The table below lists the lattice parameter a and density of 8 crystals with the half-Heusler structure, all calculated with PET-OMat-S in UPET.

```
crystal   a (Å)  density (g/cm³)
ThPtSn   6.8154             11.5
LuNiBi   6.3988             11.2
MgNiBi   6.2601              7.9
MnPtSn   6.2111             10.2
HfAlPd   6.1979              8.7
NiIrSi   5.5582             10.8
TiCoP    5.4460              5.7
LiZnN    4.9255              4.8
```

No crystal here goes above the density of ThPtSn, which is 11.5 g/cm³, or below that of LiZnN, which is 4.8 g/cm³. If you sort the crystals by density, the lattice parameter a generally climbs along with it, if not at every single step. NiIrSi goes against this: its density is higher than that of MgNiBi (10.8 g/cm³ against 7.9 g/cm³), yet its lattice parameter a is smaller (5.5582 Å against 6.2601 Å).